## Density and volume per atom for crystals that contain germanium

We calculated the density and volume per atom of 17 crystals that contain germanium with PBE, using the unnamed code. The values are collected below. Mean atomic masses come directly from the formulas, not from the calculations.

\begin{tabular}{lrrr}
\hline
crystal & mean atomic mass (u) & density (g/cm³) & volume per atom (Å³) \\
\hline
GeN (CsCl type) & 43 & 6.4 & 11.16 \\
Si5Ge (Pmmm) & 36 & 3.8 & 15.57 \\
Ge3N (Pm-3n) & 58 & 5.9 & 16.24 \\
Si2Ge (P6/mmm) & 43 & 4.4 & 16.32 \\
PdGe3 (Cu3Au type) & 81 & 7.6 & 17.82 \\
SiGe2 (P-62m) & 58 & 5.3 & 17.95 \\
GeN (Cmmm) & 43 & 3.9 & 18.53 \\
Ge9Sn5C6 (P1) & 66 & 5.9 & 18.63 \\
SiGe4 (P6/mmm) & 64 & 5.6 & 18.76 \\
SiGe3 (Im-3m) & 61 & 5.4 & 18.83 \\
VGe3 (P6/mmm) & 67 & 5.2 & 21.64 \\
Ga2Ge2O3 (I2\_13) & 48 & 3.4 & 22.96 \\
SiGeTe2S2 (I4/mmm) & 70 & 5.0 & 23.18 \\
Ge2Sn (CdI2 type) & 88 & 6.3 & 23.19 \\
GeCl3 (I4/mmm) & 45 & 3.0 & 24.78 \\
GeSn5Se6 (P-3m1) & 95 & 5.9 & 26.79 \\
Ge2Sb3Se (P4/mmm) & 98 & 5.3 & 30.91 \\
\hline
\end{tabular}

The mean atomic mass mostly follows the volume per atom. A crystal whose volume per atom is larger usually also has a higher mean atomic mass. GeCl3 goes against this tendency. Its volume per atom is larger than that of PdGe3 (24.78 Å³ against 17.82 Å³), yet its mean atomic mass is lower (45 u against 81 u). Among the 3 crystals that contain nitrogen, the volume per atom averages 15.31 Å³. The other crystals average 21.24 Å³.